We calculated electron affinity and band gap for 10 films that contain selenium with r2SCAN in VASP, and the results are collected in the table below. All structures used here come from an earlier relaxation with PBE.

```
crystal         crystal structure                    film  electron affinity (eV)  band gap (eV)
Be3Se2O(11-20)                  –  11 Å, O at the surface                   1.620            3.8
NaLaSeO(11-20)                R3m                  12.0 Å                   2.032            2.2
Bi2SeO2(101)               I4/mmm                   7.5 Å                   2.896            2.1
Zn2SeS(10-10)              P6_3mc                  10.3 Å                   4.011            1.8
SnPb4Se5(100)              I4/mmm                   4.4 Å                   3.275            1.6
CdSe(10-10)              wurtzite                  11.4 Å                   4.456            1.5
Pb2SeS(110)                P4/mmm                  12.2 Å                   3.196            1.5
BiSbSe3(100)                 Pnma                  17.4 Å                   4.350            1.2
HfPtSe2S2(110)               Imm2                  15.8 Å                   5.435            0.4
RuTeSe(100)                Pmn2_1                   9.8 Å                   4.839            0.2
```

Sorting by band gap mostly sorts by electron affinity in reverse: crystals with a larger band gap generally show a smaller electron affinity. Zn2SeS(10-10) goes against this: its band gap is larger than that of Pb2SeS(110) (1.8 eV against 1.5 eV), yet its electron affinity is larger (4.011 eV against 3.196 eV). The band gap is largest for Be3Se2O(11-20), at 3.8 eV, and smallest for RuTeSe(100), at 0.2 eV.